**Mean nearest-neighbour distance and density for a set of elemental crystals**

The table lists the mean nearest-neighbour distance and density of 15 elemental crystals. All values were calculated with PW91 in SIESTA 5.4.2.

```
crystal        mean nearest-neighbour distance (Å)  density (g/cm³)
Ca (P6_3/mmc)                               3.8574              1.6
Mg (hcp)                                    3.1704              1.8
Te (P3_221)                                 2.9524              6.1
Ti (R-3m)                                   2.8812              4.6
Pt (hcp)                                    2.7671             20.5
W (bcc)                                     2.7631             18.8
Ta (P6/mmm)                                 2.7209             16.2
Ti (P6/mmm)                                 2.7075              4.6
Rh (hcp)                                    2.7061             12.0
Nb (P6/mmm)                                 2.6768              8.3
V (bcc)                                     2.6016              6.2
As (R-3m)                                   2.5741              5.4
Cu (fcc)                                    2.5553              8.9
Ni (fcc)                                    2.4789              9.0
C (diamond)                                 1.5579              3.4
```

Of all entries, Ca shows the largest mean nearest-neighbour distance (3.8574 Å). The smallest mean nearest-neighbour distance belongs to C (1.5579 Å). These data show no clear trend of density with mean nearest-neighbour distance. A similar mean nearest-neighbour distance does not mean a similar density. Ta has 2.7209 Å and 16.2 g/cm³, while Nb has 2.6768 Å and 8.3 g/cm³.